Results for crystals of space group I4/mmm: maximum zone-centre phonon frequency without LO shift, transverse speed of sound, elastic constant C33 and density

The following table contains calculated maximum zone-centre phonon frequency without LO shift, transverse speed of sound, elastic constant C33 and density for 16 crystals of space group I4/mmm. The calculations were done with PBEsol in the unnamed plane-wave code.

| crystal | max. phonon at Γ, no LO shift (cm⁻¹) | transverse speed of sound (km/s) | C33 (GPa) | density (g/cm³) |
|---|---|---|---|---|
| Ca4P2O | 458.9 | 4.182 | 129.7 | 2.680 |
| K2Na2I2O | 384.0 | 1.606 | 43.5 | 3.090 |
| Sc2Al4FeGe2 | 398.6 | 3.631 | 200.5 | 4.410 |
| YSc2InAs4 | 236.7 | 2.715 | 154.4 | 5.637 |
| Ti2NbN3 | 614.4 | 5.318 | 682.7 | 6.553 |
| V7Ru | 307.5 | 2.873 | 344.4 | 7.374 |
| Zr3RuN4 | 581.1 | 3.799 | 627.2 | 7.898 |
| YIn4N5 | 559.4 | 3.626 | 295.8 | 7.923 |
| Nb7Ru | 246.6 | 2.750 | 323.8 | 9.238 |
| TaNb7 | 219.1 | 1.888 | 270.5 | 9.845 |
| AlPd8 | 236.0 | 2.244 | 239.2 | 11.262 |
| VRh8 | 250.6 | 3.721 | 441.5 | 12.044 |
| Ta3NbC4 | 632.1 | 4.261 | 779.1 | 12.951 |
| TaPd3 | 218.0 | 2.683 | 348.2 | 13.908 |
| NbW8 | 253.7 | 2.844 | 529.6 | 18.190 |
| TaW2 | 210.4 | 2.623 | 455.5 | 18.715 |

As a rule, though with some exceptions, I find a higher transverse speed of sound for crystals whose maximum zone-centre phonon frequency without LO shift is higher. For K2Na2I2O and YSc2InAs4, the trend is reversed: K2Na2I2O has the higher maximum zone-centre phonon frequency without LO shift of the two (384.0 cm⁻¹ and 236.7 cm⁻¹), but the transverse speed of sound of K2Na2I2O (1.606 km/s) is lower than that of YSc2InAs4 (2.715 km/s). I find a mean maximum zone-centre phonon frequency without LO shift of 585.0 cm⁻¹ for the 3 crystals that contain nitrogen, and 311.7 cm⁻¹ for the rest. The lowest maximum zone-centre phonon frequency without LO shift in this set is that of TaW2 (210.4 cm⁻¹), and the highest is that of Ta3NbC4 (632.1 cm⁻¹).